**Crystals that contain sulfur, density and volume per atom from calculation**

Listed are 10 crystals that contain sulfur with their density and volume per atom, as calculated with PBEsol in ABINIT. The mean atomic mass is not a calculated result but follows from the chemical formula.

| crystal | structure | density (g/cm³) | volume per atom (Å³) | mean atomic mass (u) |
|---|---|---|---|---|
| MnS | zinc blende | 4.9 | 14.8 | 43 |
| PtS2 | CdI2 type | 8.2 | 17.4 | 86 |
| MoS2 | P-3m1 | 5.1 | 17.5 | 53 |
| WS2 | R3m | 7.5 | 18.3 | 83 |
| TaS2 | CdI2 type | 7.3 | 18.6 | 82 |
| TiSeS | P3m1 | 4.5 | 19.7 | 53 |
| TaSeS | P3m1 | 7.9 | 20.5 | 97 |
| ZrS3 | P2_1/m | 3.8 | 20.6 | 47 |
| SmS | rock salt | 6.6 | 22.9 | 91 |
| SnS | Cmcm | 5.4 | 23.1 | 75 |

The density broadly follows the mean atomic mass: crystals whose mean atomic mass is higher mostly have a higher density. Although the mean atomic mass of SmS is higher than that of WS2 (91 u against 83 u), its density is lower (6.6 g/cm³ against 7.5 g/cm³). The lower density of SmS compared with WS2 comes from its larger volume per atom, 22.9 Å³ against 18.3 Å³, which outweighs the greater mass of its atoms. Of the crystals listed, PtS2 has the highest density (8.2 g/cm³) and ZrS3 the lowest density (3.8 g/cm³).